## Table of minimum optical phonon frequency, lattice parameter b and lattice parameter c for crystals of space group C2/c

The following minimum optical phonon frequency, lattice parameter b and lattice parameter c of 6 crystals of space group C2/c were calculated with VASP at the LDA level.

| crystal | min. optical phonon at Γ (cm⁻¹) | b (Å) | c (Å) |
|---|---|---|---|
| PdAs2 | 67.37 | 6.17 | 6.167 |
| PtAs2 | 61.58 | 6.15 | 6.138 |
| NiAs2 | 31.26 | 5.88 | 5.892 |
| CaCdSi2O6 | 74.42 | 9.30 | 5.211 |
| CaMgSi2O6 | 118.57 | 8.77 | 5.211 |
| CaZnSi2O6 | 111.36 | 8.80 | 5.210 |

- The minimum optical phonon frequency of CaMgSi2O6, 118.57 cm⁻¹, is the highest minimum optical phonon frequency listed, while that of NiAs2, 31.26 cm⁻¹, is the lowest minimum optical phonon frequency.
- The lattice parameter b tends to follow the minimum optical phonon frequency: a higher minimum optical phonon frequency usually comes with a larger lattice parameter b.
- Compare CaMgSi2O6 with CaCdSi2O6: the minimum optical phonon frequency is 118.57 cm⁻¹ against 74.42 cm⁻¹, while the lattice parameter b is 8.77 Å against 9.30 Å, so the lattice parameter b of CaMgSi2O6 is smaller despite its higher minimum optical phonon frequency.